The table below lists the formation energy, density of states near the Fermi level, density and volume per atom of 7 crystals that contain niobium, calculated at the LDA level with SIESTA.

| crystal | structure | formation energy (eV/atom) | DOS within 0.2 eV of the Fermi level (states/eV per atom) | density (g/cm³) | volume per atom (Å³) |
|---|---|---|---|---|---|
| Nb3Ge2SnC2 | P3m1 | 0.462 | 0.7 | 6.8 | 17.232 |
| HfNbW2Mo2 | Imm2 | -0.030 | 0.6 | 13.5 | 17.013 |
| TiNbSi2 | Cmmm | -0.503 | 0.5 | 5.6 | 14.653 |
| TaNbP2 | C2/m | -0.653 | 0.6 | 8.8 | 15.819 |
| NbMoSe2S2 | P3m1 | -1.015 | 0.5 | 6.0 | 18.916 |
| Nb2VCN2 | P-6m2 | -1.237 | 0.4 | 7.7 | 10.012 |
| BaNaNb2O6 | P4/mmm | -3.239 | 0.2 | 5.8 | 12.700 |

For density of states near the Fermi level, the extremes are Nb3Ge2SnC2 at 0.7 states/eV per atom and BaNaNb2O6 at 0.2 states/eV per atom, the former being the highest and the latter the lowest in the table. On the whole, crystals with a higher formation energy also have a higher density of states near the Fermi level. TiNbSi2 and TaNbP2 are an exception: the formation energy of TiNbSi2 is higher (-0.503 eV/atom against -0.653 eV/atom), but its density of states near the Fermi level of 0.5 states/eV per atom is lower than that of TaNbP2 (0.6 states/eV per atom).